## Calculated ionisation energy, electron affinity and band gap for films that contain indium

Calculated quantities: ionisation energy, electron affinity and band gap. Set: 12 films that contain indium. Method: PBE. Program: VASP. Atomic positions and cell parameters were taken from a preceding LDA relaxation.

```
crystal	crystal structure	film	ionisation energy (eV)	electron affinity (eV)	band gap (eV)
Y2Ga5In3N10(11-20)	–	8 Å, Y at the surface	3.636	2.379	1.26
ScInN2(010)	Pmmn	9.0 Å	4.027	2.503	1.52
Al2InSb3(11-20)	P3m1	4.4 Å	4.992	3.672	1.32
GaInSb2(11-20)	R3m	4.4 Å	4.769	3.710	1.06
InCuTe2(110)	I-42d	4.3 Å	4.726	3.731	1.00
InP(10-10)	wurtzite	7.1 Å	5.111	3.836	1.27
InTlTe2(101)	I4/mcm	5.4 Å	4.847	3.889	0.96
AlIn2Sb3(11-20)	P3m1	9.0 Å	4.634	3.906	0.73
Ga3InO6(100)	–	12 Å, In at the surface	6.562	4.238	2.32
GaInN2(11-20)	–	8 Å, In at the surface	5.304	4.485	0.82
In2O3(0001)	R-3c	9.6 Å	6.339	4.756	1.58
InN(10-10)	wurtzite	12.2 Å	4.983	4.791	0.19
```

In general, where the electron affinity is larger, the ionisation energy is higher too. Compare AlIn2Sb3(11-20) (electron affinity 3.906 eV, ionisation energy 4.634 eV) with Al2InSb3(11-20) (electron affinity 3.672 eV, ionisation energy 4.992 eV). Here the crystal with the larger electron affinity has the lower ionisation energy. Another exception occurs for InN(10-10) relative to Ga3InO6(100). Electron affinity: 4.791 eV for InN(10-10), 4.238 eV for Ga3InO6(100), so the electron affinity of InN(10-10) is larger. Ionisation energy: 4.983 eV for InN(10-10), 6.562 eV for Ga3InO6(100), so the ionisation energy of InN(10-10) is lower. Of all entries, InN(10-10) has the largest electron affinity, 4.791 eV, and Y2Ga5In3N10(11-20) the smallest, 2.379 eV. The electron affinity is almost equal for In2O3(0001) (4.756 eV) and InN(10-10) (4.791 eV). The ionisation energy, however, differs clearly: 6.339 eV against 4.983 eV.